This table summarizes calculated values of electron affinity and minimum direct gap for 7 films that contain phosphorus. Each value comes from HISS, as implemented in the unnamed plane-wave code. The structures used here had previously been relaxed with HSE06.

```json
[
  {"crystal": "Cd2SiSnP4(100)", "crystal structure": "I-4", "film": "8.6 Å", "electron affinity (eV)": 3.92, "minimum direct gap (eV)": 1.76},
  {"crystal": "InHgPSe(11-20)", "crystal structure": "R3m", "film": "6.3 Å", "electron affinity (eV)": 4.04, "minimum direct gap (eV)": 2.01},
  {"crystal": "Al2Ga3SbP4(11-20)", "crystal structure": "R3m", "film": "3.9 Å", "electron affinity (eV)": 3.49, "minimum direct gap (eV)": 2.83},
  {"crystal": "ZnAlPS(11-20)", "crystal structure": "R3m", "film": "17.2 Å", "electron affinity (eV)": 3.63, "minimum direct gap (eV)": 3.27},
  {"crystal": "In4AsP3(11-20)", "crystal structure": "P3m1", "film": "6.3 Å", "electron affinity (eV)": 4.00, "minimum direct gap (eV)": 2.10},
  {"crystal": "ZnP2(100)", "crystal structure": "Pna2_1", "film": "18.4 Å", "electron affinity (eV)": 3.20, "minimum direct gap (eV)": 2.68},
  {"crystal": "Sr2ZnAsP(110)", "crystal structure": "Cmc2_1", "film": "8.2 Å", "electron affinity (eV)": 1.66, "minimum direct gap (eV)": 1.82}
]
```

Knowing the electron affinity of a crystal in this set says little about its minimum direct gap. The largest minimum direct gap in the table belongs to ZnAlPS(11-20) (3.27 eV), and the smallest to Cd2SiSnP4(100) (1.76 eV).